### Point defects in crystals that contain oxygen: maximum atomic spin moment and maximum gap near the Fermi level

In SIESTA, with LDA, the maximum atomic spin moment and maximum gap near the Fermi level were calculated for 17 point defects in crystals that contain oxygen, and the table reports the results. The crystal structures had been relaxed with r2SCAN before these calculations.

| crystal | crystal structure | defect | max. spin moment of an atom (μB) | max. gap near the Fermi level (eV) |
|---|---|---|---|---|
| YAlO3 | R32 | Y interstitial, cell of 41 atoms | 0.30 | 2.5 |
| Ti2ZnCdO6 | R3 | Zn vacancy, cell of 39 atoms | 0.13 | 3.1 |
| TaAlO4 | C2/m | Al vacancy, cell of 35 atoms | 0.71 | 3.4 |
| GaInO3 | P6_3/mmc | Hg-doped, cell of 40 atoms | 0.18 | 0.8 |
| YTaGe2O8 | I-4m2 | Ge vacancy (site 2 of 2), cell of 35 atoms | 0.74 | 2.7 |
| SrSiO3 | C2/c | Ga-doped, cell of 30 atoms | 0.21 | 4.3 |
| Sc2AlInO6 | R3 | In vacancy, cell of 39 atoms | 0.52 | 3.5 |
| Na4SeSO8 | F222 | Cl-doped, cell of 28 atoms | 0.25 | 2.8 |
| Sc2AsPO8 | I-4m2 | Sc vacancy (site 1 of 2), cell of 35 atoms | 0.47 | 3.7 |
| Al2O3 | C2/m | Pb-doped, cell of 40 atoms | 0.25 | 2.4 |
| Ba4Zr3SnO12 | P4/mmm | Zr vacancy (site 1 of 2), cell of 39 atoms | 0.54 | 2.3 |
| BiVO4 | I4_1/a | Bi vacancy, cell of 23 atoms | 0.45 | 1.5 |
| TaInO4 | P2/c | Re-doped, cell of 24 atoms | 1.28 | 2.2 |
| ScZrTaO6 | P4_2nm | Ta vacancy, cell of 35 atoms | 1.02 | 2.5 |
| NaReO4 | I4_1/a | 12.5% N | 0.67 | 2.4 |
| Y2Si2O7 | P2_1/m | Ba-doped, cell of 44 atoms | 0.37 | 4.7 |
| Y2TaNbO8 | C2 | Y vacancy (site 1 of 2), cell of 23 atoms | 0.61 | 3.0 |

Among these crystals, Re-doped TaInO4 has the largest maximum atomic spin moment, at 1.28 μB, while the Zn vacancy in Ti2ZnCdO6 has the smallest, at 0.13 μB. No clear link between the maximum atomic spin moment and the maximum gap near the Fermi level appears among these crystals. On average, the maximum atomic spin moment is 0.87 μB for the 5 crystals that contain tantalum and 0.36 μB for the rest.